This table gives the lattice parameter a and minimum optical phonon frequency for 11 crystals of space group I-42d that contain arsenic. The values come from calculations with r2SCAN, done in the unnamed plane-wave code. The mean atomic mass in the table was not calculated. It is taken from the formula.

| crystal | mean atomic mass (u) | a (Å) | min. optical phonon at Γ (cm⁻¹) |
|---|---|---|---|
| CaSiAs2 | 54.50 | 6.818 | 50.78 |
| BeGeAs2 | 57.87 | 5.400 | 106.20 |
| ZnSiAs2 | 60.83 | 5.607 | 81.22 |
| ZnGeAs2 | 71.96 | 5.674 | 74.74 |
| CdSiAs2 | 72.58 | 5.918 | 51.04 |
| SiSnAs2 | 74.16 | 6.796 | 48.15 |
| ZnSnAs2 | 83.48 | 5.864 | 65.91 |
| CdSnAs2 | 95.24 | 6.144 | 44.46 |
| SiPbAs2 | 96.28 | 6.924 | 36.65 |
| In2SbAs | 106.58 | 6.339 | 46.32 |
| CdPbAs2 | 117.36 | 6.219 | 37.68 |

The lattice parameter a of SiPbAs2 is 6.924 Å, the largest in the table. The lattice parameter a of BeGeAs2 is 5.400 Å, the smallest. In most cases, a larger lattice parameter a goes with a lower minimum optical phonon frequency. The tendency fails for CaSiAs2 and CdSnAs2. Of the two, CaSiAs2 has the larger lattice parameter a, with 6.818 Å against 6.144 Å. But the minimum optical phonon frequency of CaSiAs2 is higher: 50.78 cm⁻¹ against 44.46 cm⁻¹. The tendency also fails for SiSnAs2 and CdPbAs2. Of the two, SiSnAs2 has the larger lattice parameter a, 6.796 Å against 6.219 Å. Even so, its minimum optical phonon frequency of 48.15 cm⁻¹ is higher than the value of 37.68 cm⁻¹ for CdPbAs2. Consider ZnSiAs2 5.607 Å, ZnGeAs2 5.674 Å, ZnSnAs2 5.864 Å. Only one element changes, going down its group. The lattice parameter a grows each time. The mean lattice parameter a is 5.715 Å for the 3 crystals that contain zinc. It is 6.320 Å for the remaining crystals.